# Calculated formation energy and volume per atom of crystals of space group R-3

Listed here are 6 crystals of space group R-3 with their formation energy and volume per atom. All values were calculated with MACE-MPA-0 in MACE.

```
crystal    formation energy (eV/atom)  volume per atom (Å³)
Sr2ScBiO6                       -2.58                  14.3
CdTiO3                          -2.42                  12.2
Gd2AlGaO6                       -3.09                  11.0
Ga3InO6                         -1.89                  10.8
Li2PtOsO6                       -1.30                  10.3
TiTeH2O6                        -1.48                   8.9
```

Across the table, formation energy and volume per atom tend to move in opposite directions: where the formation energy is higher, the volume per atom is mostly smaller. For Sr2ScBiO6 and Gd2AlGaO6, the tendency is reversed. Although Sr2ScBiO6 has the higher formation energy (-2.58 eV/atom against -3.09 eV/atom), its volume per atom of 14.3 Å³ is larger than that of Gd2AlGaO6, 11.0 Å³.